Below are the band gap, Fermi velocity, density of states near the Fermi level and mean nearest-neighbour distance of 13 crystals of three elements. None of these numbers are measured. They come from WC calculations done in GPAW.

\begin{tabular}{lrrrrr}
\hline
crystal & structure & band gap (eV) & mean Fermi velocity (×10⁵ m/s) & DOS within 0.2 eV of the Fermi level (states/eV per atom) & mean nearest-neighbour distance (Å) \\
\hline
MgNi2Sn & Heusler & 0.00 & 6.52 & 0.496 & 2.6408 \\
ZnAgN & half-Heusler & 0.00 & 3.04 & 0.233 & 2.3395 \\
LiInSn & half-Heusler & 0.00 & 11.31 & 0.426 & 2.7935 \\
LiMg2Hg & Heusler & 0.00 & 11.09 & 0.255 & 2.9151 \\
Zr2TiAl & P4/mmm & 0.00 & 3.34 & 1.054 & 2.9899 \\
TaNbW2 & Pmmm & 0.00 & 6.39 & 0.722 & 2.7780 \\
Zr2NiPt & P4/mmm & 0.00 & 3.96 & 1.117 & 2.7934 \\
GeSnPb2 & P-4m2 & 0.00 & 6.87 & 0.199 & 2.7931 \\
CrAlFe2 & Heusler & 0.00 & 1.17 & 1.157 & 2.4340 \\
NbMoC2 & P4/mmm & 0.00 & 6.81 & 0.458 & 2.1964 \\
LiZn2Rh & Heusler & 0.00 & 8.62 & 0.314 & 2.5806 \\
LiSc2Rh & Heusler & 0.00 & 3.99 & 0.630 & 2.8145 \\
FeNiAu2 & P4/mmm & 0.00 & 3.91 & 0.718 & 2.6781 \\
\hline
\end{tabular}

I could not see any consistent connection between the mean nearest-neighbour distances and the Fermi velocities in this set.